Properties of crystals that contain bismuth: volume per atom and formation energy

Calculations with PBEsol in VASP 6.6.1 supplied the volume per atom and formation energy shown below for 8 crystals that contain bismuth.

```
crystal     structure  volume per atom (Å³)  formation energy (eV/atom)
BiSbS3           C2/m                 23.91                        0.14
Li2AgBi         F-43m                 19.00                       -0.38
Al3Bi2As         P3m1                 28.75                       -0.02
BiSb3             R3m                 31.06                        0.00
LaAl2BiO6       Fm-3m                 10.66                       -2.80
ZrPbBi2O6         R32                 16.29                       -1.62
Ba2Ca2BiPS       I4mm                 32.53                       -1.28
ZrWBi2O8           C2                 13.24                       -2.18
```

No crystal in the table exceeds the volume per atom of Ba2Ca2BiPS, which is 32.53 Å³, and none falls below that of LaAl2BiO6, which is 10.66 Å³. On the whole, the formation energy is higher where the volume per atom is larger. The tendency does not hold for Ba2Ca2BiPS and BiSbS3. With a volume per atom of 32.53 Å³, Ba2Ca2BiPS exceeds BiSbS3 (23.91 Å³), while its formation energy of -1.28 eV/atom is lower than the 0.14 eV/atom of BiSbS3.

It should be borne in mind that calculations of this sort cannot establish whether all of these crystals can be made. Some exist only on paper.